# Maximum atomic spin moment, magnetocrystalline anisotropy energy, orbital moment of the most magnetic element and density across crystals of space group P4/mmm

Using the unnamed code at the LDA level, we have calculated the maximum atomic spin moment, magnetocrystalline anisotropy energy, orbital moment of the most magnetic element and density of 6 crystals of space group P4/mmm, and the table below sets them side by side.

| crystal | max. spin moment of an atom (μB) | magnetic anisotropy, positive for an easy axis (meV/atom) | orbital moment of the most magnetic element (μB) | density (g/cm³) |
|---|---|---|---|---|
| Mn4Co3Pt | 3.10 | 0.456 | 0.0218 | 10.67 |
| MnIr | 1.53 | 0.291 | 0.0391 | 16.76 |
| Mn4Co3Ni | 2.94 | -0.001 | 0.0147 | 8.71 |
| ZnFe2Co4Si | 2.68 | -0.002 | 0.0511 | 8.73 |
| Mn4FeCo3 | 2.55 | -0.008 | 0.0171 | 8.88 |
| CrPdPt2 | 2.52 | -0.883 | 0.0370 | 16.36 |

In the table, MnIr has the highest density and Mn4Co3Ni the lowest, with values of 16.76 g/cm³ and 8.71 g/cm³ respectively. The table suggests that the maximum atomic spin moment generally runs against the density: crystals whose density is higher mostly have a maximum atomic spin moment that is smaller. Mn4Co3Pt is one case that doesn't fit. Its density of 10.67 g/cm³ is higher than the 8.73 g/cm³ of ZnFe2Co4Si. Its maximum atomic spin moment of 3.10 μB is larger than the 2.68 μB of ZnFe2Co4Si.

With LDA, calculated volumes are usually a little smaller than measured ones, and the densities are correspondingly a little too high.